Using MACE-MPA-0 in MACE, we calculate the formation energy, lattice parameter a and density for each of 15 crystals of space group Im-3m that contain oxygen. The table shows the values.

```
crystal,formation energy (eV/atom),a (Å),density (g/cm³)
Ca12Si3SnO4,-1.57,9.5906,2.82
Ca12SiSn3O4,-1.65,9.6923,3.39
LaSc3Al4O12,-3.10,7.3580,4.78
LaY3Al4O12,-3.37,7.4796,5.60
La3ScAl4O12,-3.34,7.5464,5.89
La3YAl4O12,-3.43,7.5832,6.13
Ba4TiSn3O12,-2.55,8.2866,6.68
La3LuAl4O12,-3.41,7.5582,6.86
Ba4HfNb3O12,-3.04,8.3389,6.86
La3Al4BiO12,-3.13,7.6315,6.92
BaSr3Hf4O12,-3.52,8.3132,7.55
Ba4Hf3NbO12,-3.37,8.3894,7.70
LaLu3Al4O12,-3.33,7.3962,7.91
Ba3SrHf4O12,-3.52,8.3779,7.94
LaAl4Bi3O12,-2.48,7.6222,7.99
```

LaSc3Al4O12 gives the smallest lattice parameter a we find in this table, 7.3580 Å, while Ca12SiSn3O4 gives the largest lattice parameter a, 9.6923 Å. We find no clear link between lattice parameter a and formation energy here. Among the crystals that contain tin, 3 in all, the mean lattice parameter a is 9.1898 Å. For the rest it is 7.7996 Å. We find nearly the same lattice parameter a for Ba4TiSn3O12 and Ba3SrHf4O12, 8.2866 Å and 8.3779 Å, while their values of formation energy, -2.55 eV/atom and -3.52 eV/atom, differ clearly.